Films that contain germanium: electron affinity and minimum direct gap

Below are PBEsol+D3(BJ) results for 7 films that contain germanium. The calculations were run in GPAW and give the electron affinity and minimum direct gap of each crystal. All calculations start from structures that r2SCAN had already relaxed.

```
crystal        crystal structure             film  electron affinity (eV)  minimum direct gap (eV)
Ge2Sn(100)                  C2/m  6.3 Å, H-capped                     3.6                     0.87
GePb2C(11-20)                R3m            4.0 Å                     4.0                     0.53
Mg2Ge(111)          antifluorite            7.4 Å                     2.8                     0.80
GeO2(100)                 rutile           11.1 Å                     6.2                     1.98
Ge2SnN4(010)              P2_1/m            8.0 Å                     5.5                     0.25
Ge3Sn(11-20)                P3m1  8.3 Å, H-capped                     3.5                     1.22
CdGeAs2(110)               I-42d            6.3 Å                     4.6                     0.51
```

The minimum direct gap of GeO2(100) is the largest in this set, at 1.98 eV. At the other end, Ge2SnN4(010) has a minimum direct gap of 0.25 eV. Knowing the electron affinity of a crystal in this table does not help predict its minimum direct gap.